For 13 crystals of space group P-6m2, we calculated the Young's modulus, elastic constant C33 and elastic constant C11 with PBEsol, using the unnamed code. The results are given below.

```json
[
  {"crystal": "Ta3V2N5", "Young's modulus (GPa)": 613.98, "C33 (GPa)": 874.0, "C11 (GPa)": 655},
  {"crystal": "TaNbCN", "Young's modulus (GPa)": 477.18, "C33 (GPa)": 824.2, "C11 (GPa)": 575},
  {"crystal": "Ta2MoN3", "Young's modulus (GPa)": 519.66, "C33 (GPa)": 760.0, "C11 (GPa)": 642},
  {"crystal": "W3MoN4", "Young's modulus (GPa)": 445.75, "C33 (GPa)": 753.2, "C11 (GPa)": 671},
  {"crystal": "HfTi2NbN4", "Young's modulus (GPa)": 410.55, "C33 (GPa)": 610.8, "C11 (GPa)": 557},
  {"crystal": "Ta4NbP5", "Young's modulus (GPa)": 323.19, "C33 (GPa)": 436.0, "C11 (GPa)": 301},
  {"crystal": "Mo2SbP", "Young's modulus (GPa)": 265.16, "C33 (GPa)": 375.8, "C11 (GPa)": 271},
  {"crystal": "ZrNi6Si4", "Young's modulus (GPa)": 228.91, "C33 (GPa)": 328.7, "C11 (GPa)": 307},
  {"crystal": "CdAgN", "Young's modulus (GPa)": 59.50, "C33 (GPa)": 260.5, "C11 (GPa)": 112},
  {"crystal": "In2Ni3Pd", "Young's modulus (GPa)": 120.78, "C33 (GPa)": 233.1, "C11 (GPa)": 205},
  {"crystal": "MgBe3", "Young's modulus (GPa)": 171.10, "C33 (GPa)": 211.9, "C11 (GPa)": 157},
  {"crystal": "NaIn2TlC2", "Young's modulus (GPa)": 52.40, "C33 (GPa)": 56.6, "C11 (GPa)": 119},
  {"crystal": "Na2LiCuS2", "Young's modulus (GPa)": 65.02, "C33 (GPa)": 41.9, "C11 (GPa)": 117}
]
```

The highest elastic constant C11 in the set belongs to W3MoN4, at 671 GPa, while CdAgN has the lowest elastic constant C11, at 112 GPa. The elastic constant C11 mostly increases together with the Young's modulus. Ta2MoN3 departs from this trend. Its Young's modulus is higher than that of W3MoN4 (519.66 GPa against 445.75 GPa), yet its elastic constant C11 is lower (642 GPa against 671 GPa). The mean elastic constant C11 is 535 GPa among the 6 crystals that contain nitrogen and 211 GPa among the rest.